12 films with (010) faces, each with its surface energy and mean nearest-neighbour distance. The numbers come from my MACE-MPA-0+D3(BJ) calculations in MACE 0.3.16.

\begin{tabular}{lrrrr}
\hline
crystal & crystal structure & film & surface energy (J/m²) & mean nearest-neighbour distance (Å) \\
\hline
TiSiN2O(010) & Cc & 5.8 Å & 1.6 & 1.685 \\
ZrHfO4(010) & Pmmn & 7.1 Å & 1.3 & 2.032 \\
Bi4PClO4(010) & C2/m & 3.8 Å & 0.6 & 2.265 \\
MgZnO2(010) & Pmc2\_1 & 16.8 Å & 1.6 & 1.954 \\
BaPSe3(010) & P2\_1/c & 12.2 Å & 0.5 & 2.429 \\
InSe(010) & Pnnm & 16.6 Å & 0.6 & 2.696 \\
SrCa3O4(010) & C2/m & 6.9 Å & 1.6 & 2.264 \\
Mg2Be4P3N(010) & Cm & 5.3 Å & 1.2 & 1.991 \\
GaIn2P3(010) & Imm2 & 6.1 Å & 0.9 & 2.451 \\
TaInO4(010) & P2/c & 11.6 Å & 1.1 & 1.962 \\
GaAlAs2(010) & Cm & 17.9 Å & 0.8 & 2.444 \\
BaSr4O5(010) & Immm & 7.8 Å & 0.7 & 2.554 \\
\hline
\end{tabular}

The surface energy and the mean nearest-neighbour distance tend to move in opposite directions here. One exception: SrCa3O4(010) has a higher surface energy than TaInO4(010), 1.6 J/m² against 1.1 J/m², but its mean nearest-neighbour distance is larger, 2.264 Å against 1.962 Å. I see one more departure in GaIn2P3(010) and Bi4PClO4(010). Although GaIn2P3(010) has the higher surface energy at 0.9 J/m² (Bi4PClO4(010): 0.6 J/m²), the mean nearest-neighbour distance of GaIn2P3(010) is larger, at 2.451 Å compared with 2.265 Å for Bi4PClO4(010). The 7 crystals that contain oxygen have a mean surface energy of 1.2 J/m². The others average 0.8 J/m².